Values of mean nearest-neighbour distance, density and formation energy for 6 crystals that contain gallium. They were calculated in VASP with PBEsol. Unlike the other columns, the mean atomic mass is derived from the formula.

| crystal | mean nearest-neighbour distance (Å) | density (g/cm³) | formation energy (eV/atom) | mean atomic mass (u) |
|---|---|---|---|---|
| GaAlP2 (Ima2) | 2.3610 | 3.2 | -0.487 | 40 |
| Sc6AlGaC2 (P4/mmm) | 2.4086 | 3.7 | -0.664 | 39 |
| AlGa5P6 (R3) | 2.3535 | 3.9 | -0.425 | 47 |
| MgScGa3CdO8 (R3m) | 2.0154 | 5.4 | -2.248 | 37 |
| Ga2InAs3 (Pm) | 2.4813 | 5.4 | -0.254 | 80 |
| GaCuO2 (Pna2_1) | 1.8811 | 5.9 | -1.244 | 41 |

The mean nearest-neighbour distance follows the formation energy in most cases. A higher formation energy tends to mean a larger mean nearest-neighbour distance. An example that breaks the trend is AlGa5P6, whose formation energy of -0.425 eV/atom is higher than the -0.664 eV/atom of Sc6AlGaC2, but whose mean nearest-neighbour distance of 2.3535 Å is smaller than the 2.4086 Å of Sc6AlGaC2. For mean nearest-neighbour distance, the top value is 2.4813 Å, for Ga2InAs3. The bottom value is 1.8811 Å, for GaCuO2.